Crystals of 6 elements: band gap and volume per atom

We calculated the band gap and volume per atom of 10 crystals of 6 elements with r2SCAN+D3(BJ), using the unnamed code, and list them in the table. The column with the mean atomic mass comes from the formula of each crystal, not from the calculations.

```json
[
  {"crystal": "Li4MgZnSiGeO8", "structure": "Pm", "mean atomic mass (u)": 21.6, "band gap (eV)": 4.573, "volume per atom (Å³)": 10.225},
  {"crystal": "SnAs2H22C16Br6F2", "structure": "P-1", "mean atomic mass (u)": 20.4, "band gap (eV)": 2.337, "volume per atom (Å³)": 13.606},
  {"crystal": "SnH22C16Br6N2F2", "structure": "P-1", "mean atomic mass (u)": 17.9, "band gap (eV)": 2.507, "volume per atom (Å³)": 12.273},
  {"crystal": "SiH22C16Br6N2F2", "structure": "P-1", "mean atomic mass (u)": 16.1, "band gap (eV)": 2.808, "volume per atom (Å³)": 11.811},
  {"crystal": "HgH14C14N2Cl2O", "structure": "P-1", "mean atomic mass (u)": 14.6, "band gap (eV)": 2.158, "volume per atom (Å³)": 10.899},
  {"crystal": "H6C12S4N2Cl2O", "structure": "P-1", "mean atomic mass (u)": 14.6, "band gap (eV)": 0.000, "volume per atom (Å³)": 12.673},
  {"crystal": "PH20C20S12O4F6", "structure": "P-1", "mean atomic mass (u)": 13.6, "band gap (eV)": 0.000, "volume per atom (Å³)": 11.694},
  {"crystal": "CdH14C14N2Cl2O", "structure": "P-1", "mean atomic mass (u)": 12.0, "band gap (eV)": 2.114, "volume per atom (Å³)": 10.930},
  {"crystal": "H6C14SN2OF2", "structure": "P-1", "mean atomic mass (u)": 11.1, "band gap (eV)": 0.351, "volume per atom (Å³)": 10.950},
  {"crystal": "ZnH14C14N2Cl2O", "structure": "P-1", "mean atomic mass (u)": 10.7, "band gap (eV)": 2.071, "volume per atom (Å³)": 10.564}
]
```

- On the whole, the band gap is larger where the mean atomic mass is higher, although the rule is not strict.
- Not every pair fits, however. Compared with CdH14C14N2Cl2O, H6C12S4N2Cl2O has the higher mean atomic mass, 14.6 u against 12.0 u, and still its band gap of 0.000 eV is smaller than the 2.114 eV of CdH14C14N2Cl2O.
- Another counterexample follows from comparing PH20C20S12O4F6 with ZnH14C14N2Cl2O. Although the mean atomic mass of PH20C20S12O4F6 is higher (13.6 u against 10.7 u), the band gap of PH20C20S12O4F6 is smaller, with 0.000 eV compared with 2.071 eV for ZnH14C14N2Cl2O.